The table below lists the outward shift of the neighbours, maximum atomic spin moment and gap between filled and empty levels of 8 point defects in crystals that contain cadmium, all of which were calculated with PBEsol in the unnamed plane-wave code.

| crystal | crystal structure | defect | mean outward shift of neighbours (Å) | max. spin moment of an atom (μB) | gap between filled and empty levels (eV) |
|---|---|---|---|---|---|
| Na3Li3CdBr8 | C2/m | Li vacancy (site 2 of 2), cell of 29 atoms | 0.187 | 0.1 | 0.000 |
| Al4CdP4Se | R3m | Al vacancy (site 4 of 4), cell of 39 atoms | 0.150 | 0.1 | 0.000 |
| Mg2Zn3CdO6 | R3 | Mg vacancy (site 2 of 2), cell of 23 atoms | 0.197 | 0.3 | 0.000 |
| Li4Cd2SiGeO8 | Pm | Cd vacancy (site 1 of 2), cell of 31 atoms | 0.193 | 0.3 | 0.000 |
| ZnCdSn2O6 | R3 | Cd vacancy, cell of 39 atoms | 0.057 | 0.2 | 0.000 |
| Mg4ZnCdO6 | Pm | Mg vacancy (site 2 of 4), cell of 23 atoms | 0.134 | 0.3 | 0.000 |
| MnCdSe2 | Cm | Mn-on-Cd antisite, cell of 32 atoms | -0.123 | 4.0 | 0.724 |
| MnCdTe2 | Cm | Te vacancy (next to 3 Cd and 1 Mn), cell of 31 atoms | -0.408 | 4.1 | 0.526 |

Of all the crystals in the table, the Mg vacancy in Mg2Zn3CdO6 has the largest outward shift of the neighbours at 0.197 Å, while the Te vacancy in MnCdTe2 has the smallest outward shift of the neighbours at -0.408 Å. There is a tendency in the table for a larger outward shift of the neighbours to go together with a smaller gap between filled and empty levels, even if not every crystal fits it. One exception can be seen when comparing the Mn-on-Cd antisite in MnCdSe2 with the Te vacancy in MnCdTe2. Although the Mn-on-Cd antisite in MnCdSe2 has the larger outward shift of the neighbours (-0.123 Å against -0.408 Å), its gap between filled and empty levels of 0.724 eV is larger than that of the Te vacancy in MnCdTe2, which is 0.526 eV. A mean outward shift of the neighbours of 0.145 Å is found for the 4 crystals that contain oxygen, against -0.048 Å for all the others.